Crystals of space group P-6m2: density and mean nearest-neighbour distance

Below are the density and mean nearest-neighbour distance for 14 crystals of space group P-6m2. I computed every value with CHGNet 0.3.0+D3(BJ) in the chgnet package.

| crystal | density (g/cm³) | mean nearest-neighbour distance (Å) |
|---|---|---|
| AlB5N6 | 2.31 | 1.5453 |
| GaBPN | 3.49 | 1.8600 |
| GaS | 4.09 | 2.3433 |
| Al2SeS | 3.16 | 2.3766 |
| W3MoS8 | 7.07 | 2.4106 |
| GaSe | 5.19 | 2.4454 |
| WSeS | 8.66 | 2.4662 |
| MoSeS | 6.19 | 2.4715 |
| WMoSe2S2 | 7.43 | 2.4764 |
| WMoSe4 | 8.28 | 2.5368 |
| InS | 4.67 | 2.5422 |
| GaTe | 5.52 | 2.5467 |
| InSe | 5.53 | 2.6631 |
| K10IN3 | 1.90 | 2.8586 |

Of all rows, K10IN3 shows the largest mean nearest-neighbour distance, at 2.8586 Å. The smallest mean nearest-neighbour distance belongs to AlB5N6, at 1.5453 Å. I checked whether the density tracks the mean nearest-neighbour distance, and in this set it does not in any clear way. Similar mean nearest-neighbour distance, different density: WMoSe4 has 2.5368 Å and 8.28 g/cm³, InS has 2.5422 Å and 4.67 g/cm³. I followed one element down its group: GaS 2.3433 Å, GaSe 2.4454 Å, GaTe 2.5467 Å. The mean nearest-neighbour distance rises at every step.